Density, mean nearest-neighbour distance and refractive index at 193 nm of crystals of three elements

For 8 crystals of three elements, the density, mean nearest-neighbour distance and refractive index at 193 nm below were computed with HSE06+D3 using VASP.

<table>
<tr><th>crystal</th><th>structure</th><th>density (g/cm³)</th><th>mean nearest-neighbour distance (Å)</th><th>refractive index at 193 nm</th></tr>
<tr><td>Zr2PtS6</td><td>P-31m</td><td>4.7</td><td>2.44</td><td>2.021</td></tr>
<tr><td>NbGaF8</td><td>Cmmm</td><td>4.0</td><td>1.84</td><td>1.816</td></tr>
<tr><td>ScNbF8</td><td>Amm2</td><td>4.0</td><td>1.94</td><td>1.813</td></tr>
<tr><td>NbInF8</td><td>Amm2</td><td>4.7</td><td>1.97</td><td>1.806</td></tr>
<tr><td>AuCN</td><td>P6mm</td><td>6.7</td><td>1.41</td><td>1.679</td></tr>
<tr><td>NbAlF8</td><td>Amm2</td><td>3.2</td><td>1.76</td><td>1.612</td></tr>
<tr><td>AgCN</td><td>P6mm</td><td>3.7</td><td>1.44</td><td>1.511</td></tr>
<tr><td>CuCN</td><td>P6mm</td><td>2.8</td><td>1.38</td><td>1.501</td></tr>
</table>

Crystals with a higher refractive index at 193 nm mostly have a larger mean nearest-neighbour distance as well. NbGaF8 goes against this: its refractive index at 193 nm is higher than that of NbInF8 (1.816 against 1.806), yet its mean nearest-neighbour distance is smaller (1.84 Å against 1.97 Å). Mean refractive index at 193 nm: 1.564 for the 3 crystals that contain carbon, 1.814 for the rest.